Calculated minimum direct gap and ionisation energy for films that contain oxygen

Below you'll find minimum direct gap and ionisation energy for 9 films that contain oxygen. These are calculated values (WC, run in SIESTA 5.4.2). The structures themselves come from an earlier relaxation with r2SCAN, not with the method used here.

| crystal | crystal structure | film | minimum direct gap (eV) | ionisation energy (eV) |
|---|---|---|---|---|
| LiTaO3(11-20) | R3c | 5.2 Å | 3.9 | 6.169 |
| Sr2GaSbO6(100) | I4/m | 11.0 Å | 0.9 | 5.838 |
| ScTaO4(010) | P2/c | 11.3 Å | 4.0 | 6.756 |
| MgTi2O5(001) | Cmcm | 5.0 Å | 3.0 | 5.801 |
| YAlO3(11-20) | R-3c | 10.6 Å | 4.1 | 6.466 |
| Ba2YNbO6(110) | Fm-3m | 11.9 Å | 2.8 | 5.021 |
| ZrGeO4(001) | I4_1/a | 5.3 Å | 3.7 | 7.201 |
| LaYO3(10-10) | R32 | 6.9 Å | 3.2 | 4.299 |
| SiO2(101) | P4_12_12 | 12.3 Å | 6.1 | 8.214 |

SiO2(101) has the largest minimum direct gap in the table (6.1 eV), and Sr2GaSbO6(100) has the smallest minimum direct gap (0.9 eV). Going up in ionisation energy, the minimum direct gap mostly goes up as well: a higher ionisation energy tends to come with a larger minimum direct gap. Sr2GaSbO6(100) and LaYO3(10-10) go against it. The ionisation energy of Sr2GaSbO6(100) is higher than that of LaYO3(10-10) (5.838 eV and 4.299 eV), but the minimum direct gap of Sr2GaSbO6(100) is smaller: 0.9 eV compared with 3.2 eV. Sr2GaSbO6(100) and MgTi2O5(001) are practically tied on ionisation energy (5.838 eV vs. 5.801 eV), while the minimum direct gap differs clearly (0.9 eV vs. 3.0 eV).